We calculated volume per atom and density for 17 crystals that contain germanium with PET-MAD-S 1.6. UPET was used for all runs. The results are listed below.

```
crystal                volume per atom (Å³)  density (g/cm³)
AuRuGe2 (Pmn2_1)                      16.46           11.183
GePb3C4 (R3m)                         17.16            8.980
NbGe (rock salt)                      17.99            7.638
Zr4GeAs7 (Pm)                         19.26            6.911
GeSn3O8 (Cmmm)                        11.36            6.779
ZrTiGe2 (R-3m)                        18.77            6.290
Ge3Sn2C (Imm2)                        22.09            5.854
MgAg2GeTe4 (I-4)                      31.92            5.352
Si4GeSn3C8 (R3m)                      12.67            5.220
Ge7C (Amm2)                           20.97            5.152
BeAg2GeS4 (I-42m)                     19.76            4.471
Si2GeSn (P2_1/m)                      24.25            4.237
Si4GeSnC2 (P3m1)                      16.68            4.077
SiGeSnO6 (P1)                         14.54            4.001
Si3Ge2C7 (Cm)                         11.45            3.789
Si5GeN8 (Pm)                          10.70            3.606
LiAlGe (half-Heusler)                 17.75            3.324
```

Knowing the density of a crystal here says little about its volume per atom. To get the density in g/cm³, take the mean atomic mass in u, divide it by the volume per atom in Å³, and multiply by 1.6605. For AuRuGe2 the density is 11.183 g/cm³, the highest value here. For LiAlGe it is 3.324 g/cm³, the lowest value.